For 14 crystals that contain aluminium, we calculated the density, effective electron mass, mean nearest-neighbour distance and band gap with LDA, using SIESTA 5.4.2. The results are collected in the table below.

<table>
<tr><th>crystal</th><th>structure</th><th>density (g/cm³)</th><th>electron mass (mₑ)</th><th>mean nearest-neighbour distance (Å)</th><th>band gap (eV)</th></tr>
<tr><td>Al2In3BAs6</td><td>Cm</td><td>5.084</td><td>0.042</td><td>2.335</td><td>0.313</td></tr>
<tr><td>Al3Ga4As7</td><td>P1</td><td>4.652</td><td>0.068</td><td>2.445</td><td>1.153</td></tr>
<tr><td>AlIn3Se4</td><td>Cm</td><td>5.197</td><td>0.088</td><td>2.563</td><td>0.495</td></tr>
<tr><td>AlIn2N3</td><td>I-4m2</td><td>6.168</td><td>0.112</td><td>2.026</td><td>0.734</td></tr>
<tr><td>Al4GaSb5</td><td>Imm2</td><td>4.570</td><td>0.161</td><td>2.644</td><td>1.031</td></tr>
<tr><td>Al2Ga2InN5</td><td>Cm</td><td>5.481</td><td>0.217</td><td>1.909</td><td>1.979</td></tr>
<tr><td>AlGa2N3</td><td>P3m1</td><td>5.320</td><td>0.217</td><td>1.904</td><td>2.641</td></tr>
<tr><td>AlBiO3</td><td>R3m</td><td>8.858</td><td>0.249</td><td>1.954</td><td>2.101</td></tr>
<tr><td>AlGa2InO6</td><td>R3</td><td>6.293</td><td>0.253</td><td>1.925</td><td>2.734</td></tr>
<tr><td>ZnAl3GaCdO8</td><td>R3m</td><td>5.413</td><td>0.310</td><td>1.929</td><td>3.044</td></tr>
<tr><td>Zn2Al3InO8</td><td>R-3m</td><td>5.397</td><td>0.316</td><td>1.930</td><td>3.016</td></tr>
<tr><td>Al3GaO6</td><td>R3</td><td>4.757</td><td>0.404</td><td>1.857</td><td>5.040</td></tr>
<tr><td>LiAlNCl</td><td>R3m</td><td>2.951</td><td>0.752</td><td>2.122</td><td>4.106</td></tr>
<tr><td>ScTaNbAlO8</td><td>Cm</td><td>5.279</td><td>1.108</td><td>1.889</td><td>3.245</td></tr>
</table>

The effective electron mass and the band gap broadly rise together: a larger effective electron mass usually goes with a larger band gap. AlIn2N3 runs against this trend. Its effective electron mass is larger than that of Al3Ga4As7 (0.112 mₑ against 0.068 mₑ), yet its band gap is smaller (0.734 eV against 1.153 eV). The largest effective electron mass in the table belongs to ScTaNbAlO8 (1.108 mₑ), and the smallest to Al2In3BAs6 (0.042 mₑ).